Computed shear modulus and mean nearest-neighbour distance for crystals that contain aluminium

For each of 6 crystals that contain aluminium, the table shows the shear modulus and mean nearest-neighbour distance. These are calculated values (revPBE, the unnamed code).

```
crystal                    shear modulus (GPa)  mean nearest-neighbour distance (Å)
AlBiO3 (cubic perovskite)               109.56                                2.066
BaTaAlPbO6 (F-43m)                       86.05                                2.160
AlRuO3 (cubic perovskite)                84.41                                2.021
Li3Al2GaO6 (C2/m)                        82.13                                1.997
Li3AlGa2O6 (C2/m)                        73.67                                2.018
Al3As2P (Cmc2_1)                         40.65                                2.430
```

There is no obvious link between the mean nearest-neighbour distance and the shear modulus here. The shear modulus is highest for AlBiO3 (109.56 GPa) and lowest for Al3As2P (40.65 GPa).